Longitudinal speed of sound, elastic constant C44, elastic constant C11 and elastic constant C12 of crystals of space group I4/mmm from calculation

The table below collects the calculated longitudinal speed of sound, elastic constant C44, elastic constant C11 and elastic constant C12 of 10 crystals of space group I4/mmm, obtained with PBE in VASP.

| crystal | longitudinal speed of sound (km/s) | C44 (GPa) | C11 (GPa) | C12 (GPa) |
|---|---|---|---|---|
| TiNb2N3 | 8.322 | 106.10 | 498 | 270.1 |
| Ba2TiO4 | 5.476 | 43.30 | 187 | 69.1 |
| LiAgO | 4.263 | 15.38 | 103 | 68.7 |
| Sc3In2N5 | 7.575 | 134.57 | 362 | 67.8 |
| Sn4PbSe5 | 3.677 | 17.07 | 84 | 48.4 |
| SnPb4Se5 | 3.348 | 17.29 | 83 | 47.7 |
| BaCu2Se2 | 3.580 | 13.16 | 107 | 19.2 |
| Cs2CdF4 | 3.198 | 9.48 | 59 | 17.3 |
| Sr4P2O | 4.998 | 28.37 | 111 | 16.6 |
| Cs5Ca2As3 | 2.788 | 7.70 | 32 | 15.2 |

Between Cs5Ca2As3 and Sc3In2N5 lies the full spread in elastic constant C44, from 7.70 GPa to 134.57 GPa. As a rule, the elastic constant C44 tends to be higher where the longitudinal speed of sound is higher. Against this tendency, LiAgO has a higher longitudinal speed of sound than SnPb4Se5 (4.263 km/s against 3.348 km/s) but a lower elastic constant C44 (15.38 GPa against 17.29 GPa).